Computed surface energy and mean nearest-neighbour distance of films with (111) faces

For 12 films with (111) faces, the surface energy and mean nearest-neighbour distance given here were obtained from calculations with MACE-MPA-0, performed in MACE.

| crystal | crystal structure | film | surface energy (J/m²) | mean nearest-neighbour distance (Å) |
|---|---|---|---|---|
| Te(111) | Pm-3m | 14.5 Å | 0.266 | 3.1118 |
| Na2O(111) | antifluorite | 12.8 Å | 0.296 | 2.4087 |
| Li2O(111) | antifluorite | 10.6 Å | 0.433 | 1.9946 |
| Cd3Ni(111) | Cu3Au type | 9.5 Å | 0.501 | 2.8025 |
| Ag(111) | fcc | 12.0 Å | 0.703 | 2.9375 |
| Cu2O(111) | Pn-3m | 10.0 Å | 0.784 | 1.8586 |
| Al3Ir(111) | Cu3Au type | 6.7 Å | 0.882 | 2.6809 |
| La2MnGa6(111) | Fm-3m | 5.1 Å | 0.976 | 2.6377 |
| NiSi2(111) | fluorite | 12.4 Å | 1.137 | 2.3194 |
| Co(111) | fcc | 8.0 Å | 2.268 | 2.4297 |
| TaCo3(111) | Cu3Au type | 4.1 Å | 2.524 | 2.4782 |
| Ni(111) | fcc | 16.2 Å | 2.609 | 2.4897 |

In the present set, the surface energy offers no clear indication of the mean nearest-neighbour distance. Of all the entries, Te(111) shows the largest mean nearest-neighbour distance (3.1118 Å), while Cu2O(111) shows the smallest mean nearest-neighbour distance (1.8586 Å).